### Maximum zone-centre phonon frequency without LO shift, formation energy and Young's modulus of crystals of three elements

The table lists the maximum zone-centre phonon frequency without LO shift, formation energy and Young's modulus of 9 crystals of three elements, calculated with PET-OMat-S in UPET.

```
crystal           max. phonon at Γ, no LO shift (cm⁻¹)  formation energy (eV/atom)  Young's modulus (GPa)
Zr2Nb4C3 (P-3m1)                                 584.8                       -0.53                  169.9
Rb3GaP2 (C2/c)                                   465.4                       -0.37                   11.1
Fe7CoB4 (Cmm2)                                   547.4                       -0.30                  319.2
AlCu2Ru (R-3m)                                   335.3                       -0.16                  121.3
MnZnGe (P4/nmm)                                  267.2                       -0.10                  131.1
MnCuB8 (C2/m)                                    890.0                        0.15                  315.4
NiAgIr2 (P3m1)                                   265.1                        0.22                  199.9
Cu2AgN (P4/mmm)                                  666.2                        0.34                   84.8
GeSn4C3 (P-4m2)                                  542.5                        0.72                  109.7
```

The maximum zone-centre phonon frequency without LO shift ranges from 265.1 cm⁻¹ for NiAgIr2 to 890.0 cm⁻¹ for MnCuB8. Compared crystal by crystal, maximum zone-centre phonon frequency without LO shift and Young's modulus follow no recognizable pattern. The mean maximum zone-centre phonon frequency without LO shift is 630.5 cm⁻¹ among the 3 crystals that contain copper and 445.4 cm⁻¹ among the others.